Overview of work function and density of states near the Fermi level in films with (0001) faces

PySCF calculations at the PBE level provide the work function and density of states near the Fermi level listed here for 9 films with (0001) faces. Structures used here come from an earlier relaxation with PBEsol.

| crystal | crystal structure | film | work function (eV) | DOS within 0.2 eV of the Fermi level (states/eV per atom) |
|---|---|---|---|---|
| Ti3In(0001) | – | 7 Å, In at the surface | 4.14 | 2.198 |
| Ru(0001) | hcp | 8.5 Å | 5.01 | 1.107 |
| Nb2WMo2(0001) | R-3m | 9.2 Å | 4.00 | 0.882 |
| TaSi2(0001) | P6_222 | 8.7 Å | 4.36 | 0.755 |
| NbSi2(0001) | P6_222 | 10.9 Å | 4.23 | 0.746 |
| CrSn2(0001) | – | 7 Å, Cr at the surface | 4.08 | 0.694 |
| TaGe2(0001) | – | 9 Å, Ge at the surface | 4.47 | 0.678 |
| SnSb2(0001) | – | 11 Å, Sn at the surface | 4.52 | 0.557 |
| Al(0001) | – | 7 Å, Al at the surface | 4.08 | 0.375 |

Density of states near the Fermi level shows no clear dependence on work function here. Of all entries, Ti3In(0001) has the highest density of states near the Fermi level, at 2.198 states/eV per atom, and Al(0001) the lowest, at 0.375 states/eV per atom.